The table lists the degree of spin polarisation near the Fermi level and net spin moment per atom of 8 crystals of space group P4/mmm that contain tin, calculated with r2SCAN in VASP. The crystal structures were relaxed beforehand with a different method, PBE. Values of mean atomic mass follow from each formula and are not outputs of the calculations.

```
crystal    degree of spin polarisation (%)  net moment per atom (μB)  mean atomic mass (u)
Sr2RuSnO6                               87                       0.2                  49.1
PrLuSn6                                 36                       0.3                 128.5
FeCo2SnC                                10                       0.6                  60.9
SrFe2SnO6                               25                       0.8                  41.4
Fe2SnPbO6                               33                       0.8                  53.4
BaFe2SnO6                               41                       0.8                  46.4
Mn2FeSnC                                51                       1.5                  59.3
MnSn                                    50                       1.9                  86.8
```

The net spin moment per atom ranges from 0.2 μB for Sr2RuSnO6 to 1.9 μB for MnSn. Sorting by net spin moment per atom gives no clear order in degree of spin polarisation near the Fermi level.